# Crystals that contain gold, calculated mean nearest-neighbour distance, formation energy and density

The mean nearest-neighbour distance, formation energy and density of 14 crystals that contain gold were calculated with PW91, using GPAW 26.7.0, and are given in the table. The mean atomic mass is fixed by the formula and is not a result of the runs.

```
crystal,mean atomic mass (u),mean nearest-neighbour distance (Å),formation energy (eV/atom),density (g/cm³)
ScAuTe2 (R3m),124,2.7699,-0.6598,6.1
YAuTe2 (R3m),135,2.8496,-0.7702,6.2
GaAuAsP (P3m1),93,2.4321,-0.0027,6.8
InAuTe2 (R3m),142,2.7835,-0.2307,6.8
GaAuTe2 (R3m),130,2.6925,-0.2073,6.8
Li2AuSn (F-43m),82,2.8345,-0.5528,7.8
InAgAuSb (P3m1),135,2.8464,-0.0995,9.5
InCuAuSb (P3m1),124,2.7161,-0.1199,9.6
AuPdSnSb (P3m1),136,2.7984,-0.3063,10.1
InAuPdSb (P3m1),135,2.7887,-0.3289,10.2
CuAuSnBi (P3m1),147,2.7422,-0.0543,10.6
Zn2NiAu (Heusler),97,2.6422,-0.1784,11.3
LuAu2B2C (I4/mmm),100,1.9649,-0.0738,12.0
FeNiAuPt (Pmmm),127,2.6822,-0.0171,14.6
```

A higher formation energy generally goes with a smaller mean nearest-neighbour distance here, though not in every case. InAgAuSb and ScAuTe2 go against this: InAgAuSb has the higher formation energy (−0.0995 eV/atom against −0.6598 eV/atom) but the larger mean nearest-neighbour distance (2.8464 Å against 2.7699 Å). The same holds for CuAuSnBi and Zn2NiAu, with −0.0543 eV/atom and −0.1784 eV/atom for formation energy, and 2.7422 Å and 2.6422 Å for mean nearest-neighbour distance. So CuAuSnBi combines the higher formation energy with the larger mean nearest-neighbour distance. Formation energy is highest for GaAuAsP (−0.0027 eV/atom) and lowest for YAuTe2 (−0.7702 eV/atom). The 4 crystals that contain tellurium have a mean formation energy of −0.4670 eV/atom, the rest −0.1734 eV/atom.